## Computed densities of states near the Fermi level for crystals that contain titanium

The table lists the densities of states near the Fermi level of 8 crystals that contain titanium, calculated with PBE in FLEUR. Prior relaxation of the structures used LDA. The mean atomic mass is not a calculated result but follows from the chemical formula.

| crystal | structure | DOS within 0.2 eV of the Fermi level (states/eV per atom) | mean atomic mass (u) |
|---|---|---|---|
| ZrTiPb2 | Pmma | 0.508 | 138 |
| TiTaCN | R3m | 0.321 | 64 |
| TiWSi4 | C2/m | 0.312 | 57 |
| Ti2Nb3N5 | P-6m2 | 0.483 | 44 |
| TiMoN2 | P6_3/mmc | 0.406 | 43 |
| TiMoCN | P3m1 | 0.493 | 42 |
| TiNbN2 | P4/mmm | 0.453 | 42 |
| TiNbAl6 | C2/m | 0.322 | 38 |

ZrTiPb2 has the highest density of states near the Fermi level in the table at 0.508 states/eV per atom, while TiWSi4 has the lowest at 0.312 states/eV per atom. The density of states near the Fermi level varies without a discernible dependence on the mean atomic mass.